VASP calculations with PBEsol gave the Debye temperature and longitudinal speed of sound of the 10 crystals of space group Cm tabulated below.

| crystal | elastic Debye temperature (K) | longitudinal speed of sound (km/s) |
|---|---|---|
| TaNbAs4 | 423 | 5.56 |
| Zn3CdSe4 | 240 | 4.10 |
| ScAlO3 | 676 | 7.77 |
| In2CdSnAsP3 | 273 | 4.51 |
| Mg4Te3S | 199 | 3.96 |
| Cd4Te2SeS | 174 | 3.45 |
| Al2PN | 655 | 8.78 |
| MgCd2Te2Se | 174 | 3.46 |
| Zn6Te5Se | 231 | 3.88 |
| MgGeO3 | 540 | 6.72 |

Crystals with a higher longitudinal speed of sound mostly have a higher Debye temperature. Mg4Te3S and Zn6Te5Se run against the tendency. Mg4Te3S has the higher longitudinal speed of sound, 3.96 km/s against 3.88 km/s, yet the lower Debye temperature, 199 K against 231 K.

Averaged over the 4 crystals that contain tellurium, the longitudinal speed of sound is 3.69 km/s. Over the others it is 6.24 km/s. Of these crystals, Al2PN has the highest longitudinal speed of sound, at 8.78 km/s, and Cd4Te2SeS the lowest longitudinal speed of sound, at 3.45 km/s.

These calculations say nothing about whether every crystal listed can be made. Some of them exist only on paper.